## Calculated electron affinity, ionisation energy and surface energy of films that contain titanium

Calculated electron affinity, ionisation energy and surface energy are given for 7 films that contain titanium. The calculations used LDA and were run in VASP.

```
crystal           crystal structure    film  electron affinity (eV)  ionisation energy (eV)  surface energy (J/m²)
NaTiAsCl(11-20)                 R3m   7.0 Å                   3.357                    3.39                   0.38
TiBrCl(100)                  P4/nmm   6.6 Å                   3.648                    3.77                   0.40
TiClF(11-20)               P6_3/mmc   8.1 Å                   4.284                    4.34                   0.19
TiPtGe(110)            half-Heusler   8.3 Å                   4.458                    4.49                   2.27
TiNbO4(100)                 P-42_1m   9.4 Å                   4.833                    4.91                   1.16
Cs2TiIBrCl4(100)               I4mm  11.1 Å                   4.999                    6.30                   0.16
HfTiO4(100)                 P-42_1m   7.0 Å                   5.261                    7.85                   1.39
```

The ordering by ionisation energy and the ordering by electron affinity are identical for all crystals in the table.